## Outward shift of the neighbours and density of states near the Fermi level in a set of point defects in crystals that contain nitrogen

Using VASP with r2SCAN, we calculated the outward shift of the neighbours and density of states near the Fermi level for 9 point defects in crystals that contain nitrogen. The table shows what came out.

| crystal | crystal structure | defect | mean outward shift of neighbours (Å) | DOS within 0.4 eV of the Fermi level (states/eV per atom) |
|---|---|---|---|---|
| ScCu2IN2 | P-6m2 | Cu vacancy, cell of 23 atoms | 0.124 | 0.706 |
| YSc2N3 | P-3m1 | Y vacancy, cell of 23 atoms | 0.140 | 0.362 |
| HfTaNb2N4 | P3m1 | Ta-on-Nb antisite (site 1 of 2), cell of 32 atoms | −0.016 | 0.228 |
| Zr3CN | R3c | N vacancy, cell of 29 atoms | 0.080 | 0.592 |
| ZrTiN2 | Cmmm | Ti vacancy (site 2 of 2), cell of 31 atoms | 0.104 | 0.344 |
| HfTi3N4 | Pm-3m | Ti-on-Hf antisite, cell of 32 atoms | −0.026 | 0.408 |
| W4MoN5 | P-6m2 | Mo vacancy, cell of 39 atoms | −0.002 | 0.437 |
| Ti3AlN4 | P-43m | Ti-on-Al antisite, cell of 32 atoms | 0.120 | 0.444 |
| TaNb3N4 | Cm | Nb vacancy (site 2 of 3), cell of 23 atoms | 0.134 | 0.200 |

Of the crystals in the table, the Y vacancy in YSc2N3 has the largest outward shift of the neighbours, at 0.140 Å, and the Ti-on-Hf antisite in HfTi3N4 has the smallest outward shift of the neighbours, at −0.026 Å. The density of states near the Fermi level does not follow the outward shift of the neighbours in any obvious direction for this set.